The 10 crystals of four elements in the table are listed with their longitudinal speed of sound, density and estimated Vickers hardness. These were obtained from calculations with MACE-MPA-0 in MACE 0.3.16.

| crystal | longitudinal speed of sound (km/s) | density (g/cm³) | estimated Vickers hardness (GPa) |
|---|---|---|---|
| AlGaIn6N8 (P3m1) | 5.759 | 6.3 | 9 |
| AlGaPN (Pm) | 6.683 | 3.8 | 8 |
| Si5GeSn2C2 (Cm) | 5.697 | 4.2 | 6 |
| AlGa2BAs4 (Cm) | 5.059 | 4.7 | 5 |
| Al4SbAs2P (R3m) | 5.799 | 3.6 | 5 |
| AlGa3Sb3As (Cm) | 4.159 | 5.0 | 4 |
| Al2Ga3InSb6 (P31m) | 4.032 | 5.0 | 4 |
| Ga4In4Sb3As5 (P3m1) | 3.901 | 5.3 | 4 |
| Al3B2Sb4As (Imm2) | 4.533 | 4.7 | 3 |
| AlIn2SbAs2 (I-4m2) | 4.089 | 5.0 | 3 |

Highest value of longitudinal speed of sound: AlGaPN, 6.683 km/s. Lowest value: Ga4In4Sb3As5, 3.901 km/s. A higher longitudinal speed of sound generally goes with a higher estimated Vickers hardness. Compare Al3B2Sb4As with Al2Ga3InSb6: the longitudinal speed of sound is 4.533 km/s and 4.032 km/s, so Al3B2Sb4As has the higher longitudinal speed of sound. The estimated Vickers hardness of Al3B2Sb4As (3 GPa) is nevertheless lower than that of Al2Ga3InSb6 (4 GPa). The calculations leave open whether each of these crystals can be made. Some have so far only been described on paper.